This table gives the mean nearest-neighbour distance and formation energy of 9 crystals of space group Pmm2, as obtained from r2SCAN calculations carried out in VASP 6.6.1.

```
crystal    mean nearest-neighbour distance (Å)  formation energy (eV/atom)
SiSn                                    2.5281                       0.150
Si3Ge4Pb                                2.4395                       0.130
NbCrSiC                                 2.2186                       0.075
Si3Ge4Sn                                2.4259                       0.053
Ni6MoSn                                 2.5029                      -0.058
TiTaSiGe                                2.6070                      -0.328
CdHgTeSe                                2.7241                      -0.420
ZrTiSi2                                 2.6497                      -0.518
SrZr2PbO6                               2.1562                      -3.181
```

At the two ends of the range in formation energy are SiSn, with 0.150 eV/atom, and SrZr2PbO6, with -3.181 eV/atom. Knowing the formation energy of a crystal in this set tells one little about its mean nearest-neighbour distance.